Results for crystals of space group Pmn2_1, Young's modulus, density and Poisson's ratio

This log entry collects the Young's modulus, density and Poisson's ratio of 9 crystals of space group Pmn2_1, calculated at the SevenNet-l3i5 level in SevenNet.

| crystal | Young's modulus (GPa) | density (g/cm³) | Poisson's ratio |
|---|---|---|---|
| TiSiO4 | 326.3 | 4.1 | 0.256 |
| SrSn2PbO6 | 174.8 | 7.5 | 0.296 |
| BaCaH4 | 35.7 | 3.3 | 0.305 |
| Si2Ge3Sn | 75.6 | 4.5 | 0.308 |
| ZrNiSi2 | 105.9 | 5.8 | 0.367 |
| Ni2SiGe | 125.1 | 7.0 | 0.368 |
| Cu2HgSiO4 | 70.5 | 6.9 | 0.379 |
| YTaO4 | 52.1 | 4.1 | 0.413 |
| InCuAgSn | 18.5 | 8.0 | 0.448 |

TiSiO4 has the highest Young's modulus of the set, 326.3 GPa, while the lowest Young's modulus is that of InCuAgSn, 18.5 GPa. There is a general tendency for a higher Young's modulus to come with a lower Poisson's ratio.

Not every pair follows the tendency. The Young's modulus of Ni2SiGe is higher than that of BaCaH4 (125.1 GPa versus 35.7 GPa), while its Poisson's ratio of 0.368 is higher than the 0.305 of BaCaH4. Among the 4 crystals that contain oxygen, the mean Young's modulus comes to 155.9 GPa, while the others have a mean of 72.2 GPa.